The table below holds elastic constant C44 and Debye temperature for 14 crystals of space group R-3m. All values were calculated with MACE-MPA-0 using MACE 0.3.16.

| crystal | C44 (GPa) | elastic Debye temperature (K) |
|---|---|---|
| ZnPbTe2 | 18.3 | 129 |
| Co2Ag3 | 30.4 | 278 |
| LaTlTe2 | 15.8 | 152 |
| Ti2Co3Pt3 | 111.2 | 428 |
| Hf2V3N5 | 138.3 | 542 |
| Hf3Nb2C5 | 206.7 | 608 |
| Hf2Ta3N5 | 126.5 | 345 |
| IrMo | 141.5 | 399 |
| TiV2C2 | 100.7 | 735 |
| CaZrSb2 | 43.2 | 260 |
| Sn3PbS4 | 34.7 | 224 |
| Fe4Pd | 56.6 | 387 |
| Pb2SO | 19.9 | 125 |
| InAuO2 | 27.9 | 270 |

TiV2C2 has the highest Debye temperature in the table, 735 K. Pb2SO has the lowest, 125 K. In most rows a higher Debye temperature goes with a higher elastic constant C44.

TiV2C2 vs IrMo: the Debye temperature of TiV2C2 is higher (735 K vs 399 K), its elastic constant C44 lower (100.7 GPa vs 141.5 GPa). Contrary to the trend. Co2Ag3 and CaZrSb2 also go against the trend: Co2Ag3 has the higher Debye temperature (278 K vs. 260 K), but its elastic constant C44 is lower (30.4 GPa vs. 43.2 GPa). Crystals that contain lead: 3, mean Debye temperature 159 K. All others: mean 400 K.